Formation energy and lattice parameter a of crystals of space group P6/mmm that contain bismuth

Listed here are 6 crystals of space group P6/mmm that contain bismuth and their formation energy and lattice parameter a, each value calculated by VASP with PBEsol.

```json
[
  {"crystal": "KBi4IO6", "formation energy (eV/atom)": -1.165, "a (Å)": 6.0258},
  {"crystal": "TlBi2", "formation energy (eV/atom)": -0.020, "a (Å)": 5.5912},
  {"crystal": "InBi2", "formation energy (eV/atom)": 0.025, "a (Å)": 5.6106},
  {"crystal": "Ga2AuBi3", "formation energy (eV/atom)": 0.071, "a (Å)": 5.4362},
  {"crystal": "Al2InBi3", "formation energy (eV/atom)": 0.174, "a (Å)": 5.5407},
  {"crystal": "ZnBi2", "formation energy (eV/atom)": 0.253, "a (Å)": 5.4309}
]
```

A larger lattice parameter a generally goes with a lower formation energy here, though not in every case. InBi2 and TlBi2 go against this: InBi2 has the larger lattice parameter a (5.6106 Å against 5.5912 Å) but the higher formation energy (0.025 eV/atom against -0.020 eV/atom).